Listed here are 8 crystals that contain indium together with their band gaps, which were computed with vdW-DF3-opt1 using Quantum ESPRESSO 7.5. The calculations start from structures that had already been relaxed with r2SCAN. Unlike the other columns, the mean atomic mass is derived from the formula rather than calculated. Some of the crystals considered here exist only on paper, and calculations of this kind cannot tell whether all of them can be made.

| crystal | structure | mean atomic mass (u) | band gap (eV) |
|---|---|---|---|
| NbInO4 | C2/m | 45.3 | 3.542 |
| InAlN2 | Pmn2_1 | 42.5 | 1.099 |
| Al2In2SbP3 | Amm2 | 62.3 | 0.487 |
| InAlSb2 | Pmn2_1 | 96.3 | 0.331 |
| GaInBiAs | Pmm2 | 117.1 | 0.000 |
| In2BiAs | P-4m2 | 128.4 | 0.000 |
| GaInBiAs | P-4m2 | 117.1 | 0.000 |
| Al2In2BiP3 | Amm2 | 73.2 | 0.000 |

Averaged over the 4 entries that contain bismuth, the band gap is 0.000 eV, compared with 1.365 eV for the rest. The mean atomic mass and the band gap tend to move in opposite directions: where the mean atomic mass is higher, the band gap is mostly smaller. The tendency does not hold for every pair. NbInO4 has the higher mean atomic mass (45.3 u against 42.5 u for InAlN2), yet its band gap of 3.542 eV is larger than that of InAlN2, at 1.099 eV.